### Calculated density and effective electron mass of crystals of space group Pmm2 that contain oxygen

For 19 crystals of space group Pmm2 that contain oxygen, the density and effective electron mass were calculated with PBEsol using VASP 6.6.1, and the results are collected in the table below.

| crystal | density (g/cm³) | electron mass (mₑ) |
|---|---|---|
| NaYSO | 3.0 | 0.445 |
| CsRb3Na2O6 | 3.6 | 1.558 |
| LiZr2AlO6 | 4.1 | 0.537 |
| Mg2ScTaO6 | 4.2 | 0.491 |
| Na2CdSiO4 | 4.8 | 0.265 |
| SrCaZr2O6 | 4.8 | 0.634 |
| Zr3SiO8 | 5.5 | 0.558 |
| LiZr2BiO6 | 5.9 | 1.141 |
| Zr3GeO8 | 6.0 | 0.487 |
| ScTi2AuO6 | 6.1 | 0.856 |
| Ba3ZrTi2O9 | 6.1 | 0.707 |
| Sr2ZrPbO6 | 6.4 | 0.296 |
| NbSn2BiO6 | 6.5 | 0.660 |
| Ta3SbO10 | 7.1 | 0.612 |
| Zr2InAuO6 | 7.3 | 0.511 |
| Zr2HfSnO8 | 7.5 | 0.454 |
| NaLaHf2O6 | 7.6 | 0.720 |
| ScTaPb2O6 | 9.0 | 0.315 |
| Hf3SiO8 | 9.1 | 0.520 |

Of the crystals listed, Hf3SiO8 has the highest density (9.1 g/cm³) and NaYSO the lowest (3.0 g/cm³). The effective electron mass does not appear to follow the density in any consistent way here. For LiZr2BiO6, the density is 5.9 g/cm³ and the effective electron mass 1.141 mₑ. For Zr3GeO8, the figures are 6.0 g/cm³ and 0.487 mₑ, so a similar density comes with a clearly different effective electron mass.